All 6 point defects in crystals that contain zirconium in the table were calculated in SIESTA 5.4.2 with optB88-vdW, and the maximum gap near the Fermi level and maximum atomic spin moment given are the resulting values. Before these calculations, all structures had been relaxed using r2SCAN.

| crystal | crystal structure | defect | max. gap near the Fermi level (eV) | max. spin moment of an atom (μB) |
|---|---|---|---|---|
| ZrSiO4 | I4_1/a | In-doped, cell of 60 atoms | 4.1 | 0.08 |
| SrZrO3 | Pnma | In-doped, cell of 40 atoms | 3.7 | 0.09 |
| Ba4Zr2HfTiO12 | I4mm | 8.33% N | 1.7 | 0.75 |
| ZrTiPb2O6 | Pmm2 | 16.7% F | 2.3 | 0.83 |
| ZrMnO3 | R3c | Zr-on-Mn antisite, cell of 40 atoms | 1.1 | 4.40 |
| ZrMnF6 | Fm-3m | H interstitial, cell of 33 atoms | 2.2 | 4.63 |

The maximum gap near the Fermi level and the maximum atomic spin moment run roughly against each other in this table, in that a larger maximum gap near the Fermi level usually comes with a smaller maximum atomic spin moment. One exception is ZrTiPb2O6 with 16.7% F against Ba4Zr2HfTiO12 with 8.33% N: ZrTiPb2O6 with 16.7% F has the larger maximum gap near the Fermi level (2.3 eV against 1.7 eV), yet its maximum atomic spin moment is larger, at 0.83 μB compared with 0.75 μB. Of all the entries, the H interstitial in ZrMnF6 comes out with the largest maximum atomic spin moment (4.63 μB) and In-doped ZrSiO4 with the smallest maximum atomic spin moment (0.08 μB).